The following 10 crystals of three elements were calculated with MACE-MPA-0+D3(BJ). The program was MACE. The table shows their Poisson's ratio and mean nearest-neighbour distance.

| crystal | structure | Poisson's ratio | mean nearest-neighbour distance (Å) |
|---|---|---|---|
| Ga4TeSe3 | Cm | 0.2583 | 2.470 |
| MgCdCl4 | C2/m | 0.2594 | 2.538 |
| GaInTe2 | P-6m2 | 0.2720 | 2.686 |
| CdPbI4 | P2/m | 0.2759 | 3.060 |
| As2Te2Se | R-3m | 0.2982 | 2.803 |
| Sc5GaN6 | P-6m2 | 0.2993 | 2.114 |
| Zr3HfO8 | P1 | 0.3041 | 2.095 |
| TaNb3N4 | Pmm2 | 0.3098 | 2.214 |
| LuYO3 | C2/m | 0.3394 | 2.220 |
| NbCuO3 | R-3 | 0.4371 | 1.959 |

An inverse trend is visible. Crystals with a larger mean nearest-neighbour distance mostly show a lower Poisson's ratio. Not every pair follows this. CdPbI4 has a mean nearest-neighbour distance of 3.060 Å, and Ga4TeSe3 one of 2.470 Å. The Poisson's ratio of CdPbI4 is higher, however, at 0.2759 compared with 0.2583.